## Mean nearest-neighbour distance and density of crystals of space group Cm from calculation

Using vdW-DF-cx in SIESTA, we calculated the mean nearest-neighbour distance and density of 13 crystals of space group Cm, which the table below summarizes. Mean atomic masses are obtained from the formula and are not results of the calculations.

| crystal | mean nearest-neighbour distance (Å) | density (g/cm³) | mean atomic mass (u) |
|---|---|---|---|
| HfCu2SnO4 | 2.1043 | 7.496 | 61 |
| Si6GeC | 2.1561 | 2.937 | 32 |
| GaInSbN | 2.2207 | 6.450 | 80 |
| In4B2Sb2AsP3 | 2.3862 | 5.676 | 74 |
| Re2SeS3 | 2.4173 | 8.388 | 91 |
| Zn3TeSeS | 2.4255 | 5.024 | 72 |
| W2SeS3 | 2.4368 | 8.202 | 90 |
| WSnS4 | 2.4494 | 5.838 | 72 |
| Ta2Se4S | 2.5053 | 7.564 | 101 |
| AlGa2SbAs2 | 2.5127 | 4.758 | 73 |
| YBi2SbS6 | 2.7073 | 5.381 | 82 |
| GaCuI3Br | 2.7610 | 5.589 | 99 |
| In6Bi2Sb3P | 2.7736 | 5.957 | 125 |

The mean nearest-neighbour distance spans from 2.1043 Å for HfCu2SnO4 to 2.7736 Å for In6Bi2Sb3P. Where the mean atomic mass is higher, the mean nearest-neighbour distance is usually larger too. Re2SeS3 departs from this trend. Its mean atomic mass is higher than that of AlGa2SbAs2 (91 u against 73 u), yet its mean nearest-neighbour distance is smaller (2.4173 Å against 2.5127 Å).